## Point defects in crystals that contain strontium, calculated change in volume per atom and maximum gap near the Fermi level

Calculated with r2SCAN in VASP 6.6.1: change in volume per atom and maximum gap near the Fermi level for 14 point defects in crystals that contain strontium.

| crystal | crystal structure | defect | change in volume (%) | max. gap near the Fermi level (eV) |
|---|---|---|---|---|
| SrCaO2 | R-3m | P-doped, cell of 28 atoms | 5.33 | 1.8 |
| SrBrF | P4/nmm | Te-doped, cell of 24 atoms | 3.82 | 4.1 |
| BaSrO2 | P-6m2 | Cl-doped, cell of 36 atoms | 3.08 | 3.2 |
| Sr2In2O5 | Ima2 | P-doped, cell of 36 atoms | 2.74 | 0.9 |
| SrHfO3 | Imma | 16.7% F | 2.15 | 4.5 |
| SrCa2F6 | I4/mmm | 25% In | 1.67 | 3.9 |
| BaSrTi2O6 | P4mm | 16.7% N | 1.47 | 0.9 |
| SrCa3F8 | Pm-3m | 12.5% O | 1.17 | 4.4 |
| SrTiO3 | cubic perovskite | Ba-doped, cell of 40 atoms | 0.83 | 2.2 |
| SrWO4 | I4_1/a | Mo-doped, cell of 24 atoms | -0.16 | 4.4 |
| SrF2 | fluorite | Y-doped, cell of 24 atoms | -0.49 | 7.3 |
| Sr2ZrTiO6 | I4/m | Ca-doped, cell of 40 atoms | -0.72 | 3.1 |
| SrO | rock salt | Ca-doped, cell of 32 atoms | -1.20 | 3.8 |
| SrSnO3 | R-3 | V-doped, cell of 30 atoms | -2.03 | 1.6 |

Sorting by maximum gap near the Fermi level gives no clear trend in change in volume per atom. Maximum gap near the Fermi level averages 2.6 eV over the 10 crystals that contain oxygen and 4.9 eV over the remaining ones.